Crystals that contain arsenic compared by formation energy, effective hole mass and maximum zone-centre phonon frequency without LO shift

Using the unnamed code with r2SCAN, formation energy, effective hole mass and maximum zone-centre phonon frequency without LO shift were calculated for 13 crystals that contain arsenic. The table gives the results.

| crystal | formation energy (eV/atom) | hole mass (mₑ) | max. phonon at Γ, no LO shift (cm⁻¹) |
|---|---|---|---|
| In5As3P2 (R3m) | −0.38 | 0.08 | 325 |
| Al2Ga2Sb3As (R3m) | −0.30 | 0.14 | 336 |
| Al2In2SbAs3 (Amm2) | −0.41 | 0.15 | 342 |
| In5AsP4 (Imm2) | −0.38 | 0.15 | 335 |
| Ga5As4P (Imm2) | −0.47 | 0.18 | 359 |
| BeCdSi2As4 (I-4) | −0.21 | 0.22 | 472 |
| AlAs (zinc blende) | −0.64 | 0.27 | 358 |
| Al4SbAsP2 (Pm) | −0.53 | 0.27 | 421 |
| Al6SbAs3P2 (P3m1) | −0.56 | 0.30 | 449 |
| Al3As2P (Imm2) | −0.67 | 0.30 | 422 |
| Al3AsP2 (P-4m2) | −0.70 | 0.36 | 473 |
| Al5AsP4 (Imm2) | −0.72 | 0.45 | 452 |
| Cs4CdAsP (R3m) | −0.52 | 1.35 | 329 |

A larger effective hole mass tends to come with a lower formation energy in this set. Compare Cs4CdAsP with Al3As2P. The effective hole mass of Cs4CdAsP is 1.35 mₑ, that of Al3As2P 0.30 mₑ, and yet the formation energy of Cs4CdAsP (−0.52 eV/atom) is higher than that of Al3As2P (−0.67 eV/atom). Between In5As3P2 (0.08 mₑ) and Cs4CdAsP (1.35 mₑ) lies the whole spread of effective hole mass in this table.